A table of work function, density of states near the Fermi level and surface energy for films with (001) faces

Using LDA as implemented in SIESTA, we computed the work function, density of states near the Fermi level and surface energy of 17 films with (001) faces, and the table shows them side by side.

```
crystal	crystal structure	film	work function (eV)	DOS within 0.2 eV of the Fermi level (states/eV per atom)	surface energy (J/m²)
Pt2Mo(001)	Immm	4.1 Å	5.7	1.926	3.28
Ru(001)	fcc	5.6 Å	5.0	1.668	3.84
IrO2(001)	rutile	4.8 Å	4.6	1.036	3.51
ZrAg(001)	P4/nmm	13.1 Å	3.3	0.983	2.77
Co3Se4(001)	C2/m	10.6 Å	5.2	0.959	1.45
TiSi2(001)	Fddd	8.6 Å	3.7	0.726	2.34
Al5Co2(001)	C2/m	5.9 Å	4.2	0.620	1.85
Ni3Sn4(001)	C2/m	9.9 Å	4.4	0.553	1.31
Ni3Sn2Sb2(001)	C2/m	10.1 Å	4.3	0.538	1.10
MnAu2(001)	I4/mmm	13.0 Å	4.9	0.506	2.15
Ba2IrO4(001)	I4/mmm	6.5 Å	1.9	0.490	0.68
Zn2Ni3Sn2(001)	C2/m	14.1 Å	4.2	0.462	1.77
NiSi(001)	P2_13	6.8 Å	4.7	0.372	1.36
Sr2CrO4(001)	I4/mmm	18.8 Å	2.2	0.357	0.87
HfN(001)	rock salt	11.4 Å	2.4	0.291	1.95
Li4RhH4(001)	I4/m	4.1 Å	2.9	0.234	0.90
ScSb(001)	rock salt	11.5 Å	4.4	0.194	0.76
```

In most rows, density of states near the Fermi level and surface energy move together: a higher density of states near the Fermi level usually comes with a higher surface energy. The rule does not hold for every pair. Ni3Sn2Sb2(001) has a higher density of states near the Fermi level than HfN(001) (0.538 states/eV per atom against 0.291 states/eV per atom), yet a lower surface energy (1.10 J/m² against 1.95 J/m²).